Work function and maximum atomic spin moment across a set of films with (110) faces

Below are the work function and maximum atomic spin moment of 8 films with (110) faces. All values were calculated with PBEsol using VASP. The crystal structures were relaxed beforehand with PBE.

```
crystal,crystal structure,film,work function (eV),max. spin moment of an atom (μB)
MnAlCoCu(110),P4mm,8.3 Å,4.66,3.62
Fe(110),–,"10 Å, Fe at the surface",4.89,2.55
Fe3Ni2(110),I4/mmm,7.1 Å,4.59,2.95
Fe3Co2(110),–,"10 Å, Co at the surface",4.86,2.54
RuMo(110),CsCl type,6.6 Å,4.74,0.23
FeNi(110),P4/mmm,10.7 Å,4.67,2.94
TiCo(110),CsCl type,12.7 Å,4.18,0.81
Fe2CoAg(110),Pmmm,8.6 Å,4.76,2.79
```

Put side by side, the maximum atomic spin moment and work function values show no clear pattern. None of the other crystals reaches the maximum atomic spin moment of MnAlCoCu(110), which is 3.62 μB, and none goes below that of RuMo(110), which is 0.23 μB. If we take only the 5 crystals that contain iron, their mean maximum atomic spin moment is 2.75 μB, while the rest of the table averages 1.55 μB.